Table of formation energy and lattice parameter c: crystals of space group P-31m

I ran PBE calculations in the unnamed code for 9 crystals of space group P-31m and collected their formation energy and lattice parameter c in the table below.

```
crystal	formation energy (eV/atom)	c (Å)
TiNb2Mn3P6	-0.779	5.989
Zr10CuAuSn6	-0.574	5.915
BaSb2O6	-1.862	5.841
ZrW5N6	-0.374	5.822
HfW5N6	-0.368	5.820
TiW5N6	-0.429	5.742
Ag2SnF6	-1.837	5.139
CaSb2O6	-1.846	5.110
Ta2C	-0.612	4.932
```

There is no clear tendency linking formation energy and lattice parameter c among these entries. TiNb2Mn3P6 has the largest lattice parameter c in the table, 5.989 Å, and Ta2C has the smallest lattice parameter c, 4.932 Å.